Calculated band gap, density and mean nearest-neighbour distance across crystals that contain chlorine

The table below lists band gap, density and mean nearest-neighbour distance for 8 crystals that contain chlorine, all calculated with PW91 in SIESTA 5.4.2.

| crystal | structure | band gap (eV) | density (g/cm³) | mean nearest-neighbour distance (Å) |
|---|---|---|---|---|
| MnNiCl4 | Cmmm | 0.28 | 3.49 | 2.417 |
| CsClO4 | F-43m | 5.16 | 3.08 | 1.804 |
| K10N3Cl | P-6m2 | 0.00 | 1.55 | 2.884 |
| Cs2Sn2Br3Cl3 | Amm2 | 0.87 | 3.88 | 2.994 |
| NaCl | rock salt | 5.09 | 2.10 | 2.850 |
| MgCuPCl | Pmm2 | 0.00 | 2.82 | 2.359 |
| BaHfPCl | R3m | 0.00 | 6.23 | 2.784 |
| Ta2Cl | C2/m | 0.00 | 12.06 | 2.634 |

In this table, the density and the band gap show no clear relation to each other.

Whether all of these crystals can be made is not something these calculations show. A few of them exist only on paper.